This table gathers the density of states near the Fermi level and mean nearest-neighbour distance of 8 films with (0001) faces, all computed at the PBE level with VASP.

```json
[
  {"crystal": "Lu(0001)", "crystal structure": "hcp", "film": "16.4 Å", "DOS within 0.2 eV of the Fermi level (states/eV per atom)": 2.187, "mean nearest-neighbour distance (Å)": 3.385},
  {"crystal": "La(0001)", "crystal structure": "–", "film": "9 Å, La at the surface", "DOS within 0.2 eV of the Fermi level (states/eV per atom)": 2.100, "mean nearest-neighbour distance (Å)": 3.645},
  {"crystal": "Ti(0001)", "crystal structure": "P6/mmm", "film": "10.4 Å", "DOS within 0.2 eV of the Fermi level (states/eV per atom)": 1.397, "mean nearest-neighbour distance (Å)": 2.706},
  {"crystal": "Ru(0001)", "crystal structure": "hcp", "film": "8.6 Å", "DOS within 0.2 eV of the Fermi level (states/eV per atom)": 1.267, "mean nearest-neighbour distance (Å)": 2.604},
  {"crystal": "In(0001)", "crystal structure": "P6_3/mmc", "film": "5.5 Å", "DOS within 0.2 eV of the Fermi level (states/eV per atom)": 0.731, "mean nearest-neighbour distance (Å)": 3.383},
  {"crystal": "Re(0001)", "crystal structure": "P6_3/mmc", "film": "11.2 Å", "DOS within 0.2 eV of the Fermi level (states/eV per atom)": 0.600, "mean nearest-neighbour distance (Å)": 2.685},
  {"crystal": "Tl(0001)", "crystal structure": "–", "film": "14 Å, Tl at the surface", "DOS within 0.2 eV of the Fermi level (states/eV per atom)": 0.532, "mean nearest-neighbour distance (Å)": 3.455},
  {"crystal": "Ag(0001)", "crystal structure": "P6_3/mmc", "film": "11.9 Å", "DOS within 0.2 eV of the Fermi level (states/eV per atom)": 0.287, "mean nearest-neighbour distance (Å)": 2.919}
]
```

The mean nearest-neighbour distance does not appear to follow the density of states near the Fermi level in any recognisable way here. The highest density of states near the Fermi level in the table belongs to Lu(0001) (2.187 states/eV per atom), the lowest to Ag(0001) (0.287 states/eV per atom).